**Table of maximum shift of a host atom, defect formation energy and density of states near the Fermi level for point defects in crystals that contain silicon**

Here are 13 point defects in crystals that contain silicon. For each one we give the maximum shift of a host atom, defect formation energy and density of states near the Fermi level, calculated with r2SCAN in the unnamed plane-wave code.

| crystal | crystal structure | defect | max. shift of a host atom (Å) | defect formation energy (eV) | DOS within 0.4 eV of the Fermi level (states/eV per atom) |
|---|---|---|---|---|---|
| Si4GeC3 | Amm2 | C interstitial, cell of 49 atoms | 0.91 | 1.97 | 0.037 |
| W3MoSi8 | C2/m | H interstitial, cell of 37 atoms | 0.15 | 1.55 | 0.110 |
| W2MoSi5Ge | Cm | Ge-on-Si antisite (next to 1 Mo, 5 Si and 4 W), cell of 27 atoms | 0.03 | 0.73 | 0.113 |
| Si5Ge2SnC4 | P3m1 | Si-on-Ge antisite (3-fold site), cell of 48 atoms | 0.05 | -0.27 | 0.113 |
| Si2Ge9C | P3m1 | Ge vacancy (site 2 of 9), cell of 47 atoms | 0.43 | 3.11 | 0.144 |
| CoNiSi4 | R-3m | Si-on-Ni antisite, cell of 24 atoms | 0.10 | 3.46 | 0.235 |
| Pt4Si3Ge | Pm | Pt vacancy (site 1 of 4), cell of 31 atoms | 0.22 | 1.81 | 0.252 |
| Pt8Si5Ge3 | Cm | Ge-on-Pt antisite (site 5 of 6), cell of 32 atoms | 0.30 | 3.28 | 0.270 |
| Ti3WSi8 | Amm2 | O interstitial, cell of 37 atoms | 0.33 | -0.64 | 0.346 |
| ScZnSi | P-6m2 | H interstitial, cell of 37 atoms | 0.36 | -0.09 | 0.383 |
| Co3NiSi8 | Cmmm | Ni-on-Si antisite (next to 2 Co and 2 Ni), cell of 24 atoms | 0.03 | 1.26 | 0.390 |
| La2CuIr4Si3 | P-4m2 | Si vacancy (4-fold site), cell of 29 atoms | 0.18 | 2.26 | 0.396 |
| ThIr2Si2 | P4/nmm | Ir vacancy (4-fold site), cell of 29 atoms | 0.08 | 2.69 | 0.484 |

- Of all crystals here, the Si-on-Ni antisite in CoNiSi4 has the highest defect formation energy: 3.46 eV. The O interstitial in Ti3WSi8 has the lowest defect formation energy: -0.64 eV.
- There is no clear link between the maximum shift of a host atom and the defect formation energy here.
- The 3 crystals that contain tungsten have a mean defect formation energy of 0.55 eV. For the others the mean is 1.95 eV.

The defects are neutral. Their energies are for atoms exchanged with the pure elements.